## Data set: outward shift of the neighbours and maximum shift of a host atom of point defects in crystals that contain aluminium

Included here are 9 point defects in crystals that contain aluminium, each with its outward shift of the neighbours and maximum shift of a host atom. The calculations were carried out in tblite at the GFN1-xTB level.

```
crystal,crystal structure,defect,mean outward shift of neighbours (Å),max. shift of a host atom (Å)
Al8AsP7,Pmm2,"Al vacancy (site 5 of 6), cell of 31 atoms",0.355,0.780
Al4As3P,Pmm2,"As-on-Al antisite (next to 4 As), cell of 32 atoms",0.223,0.505
Al3As2P,I-4m2,"P-on-Al antisite (next to 4 As), cell of 30 atoms",0.163,0.163
AlGa4As5,Cm,"As-on-Ga antisite (site 4 of 4), cell of 30 atoms",0.158,0.656
AlGaIn2As4,R3m,"Ga-on-Al antisite, cell of 32 atoms",0.068,0.468
Al5GaP6,Cm,"Ga-on-Al antisite (site 3 of 5), cell of 48 atoms",0.063,0.067
Al8As5P3,Cm,"As-on-P antisite (site 2 of 3), cell of 32 atoms",0.052,0.057
Al2In3As4P,R3m,"P-on-As antisite (next to 1 Al and 3 In), cell of 30 atoms",-0.065,0.536
Al5GaAs5P,Pm,"As vacancy (site 2 of 5), cell of 23 atoms",-0.339,0.685
```

At 0.355 Å, the outward shift of the neighbours of the Al vacancy in Al8AsP7 is the largest in the table, whereas that of the As vacancy in Al5GaAs5P, at -0.339 Å, is the smallest. The maximum shift of a host atom of a crystal here gives little indication of its outward shift of the neighbours.